Density of states near the Fermi level and mean nearest-neighbour distance, crystals of space group P-6m2

The table below holds density of states near the Fermi level and mean nearest-neighbour distance for 8 crystals of space group P-6m2. All values were calculated with revPBE using GPAW 26.7.0.

| crystal | DOS within 0.2 eV of the Fermi level (states/eV per atom) | mean nearest-neighbour distance (Å) |
|---|---|---|
| Al6CuIr | 0.34 | 2.522 |
| ZrMoN2 | 0.59 | 2.206 |
| W2SiB | 0.62 | 2.355 |
| W2SiC | 0.34 | 2.314 |
| Li2Y2MgSn | 0.95 | 2.977 |
| ZrWC2 | 0.67 | 2.256 |
| W2SiGe | 0.34 | 2.546 |
| NbVC2 | 0.55 | 2.147 |

Of all entries, Li2Y2MgSn has the largest mean nearest-neighbour distance and NbVC2 the smallest (2.977 Å and 2.147 Å). Density of states near the Fermi level and mean nearest-neighbour distance show no consistent trend here.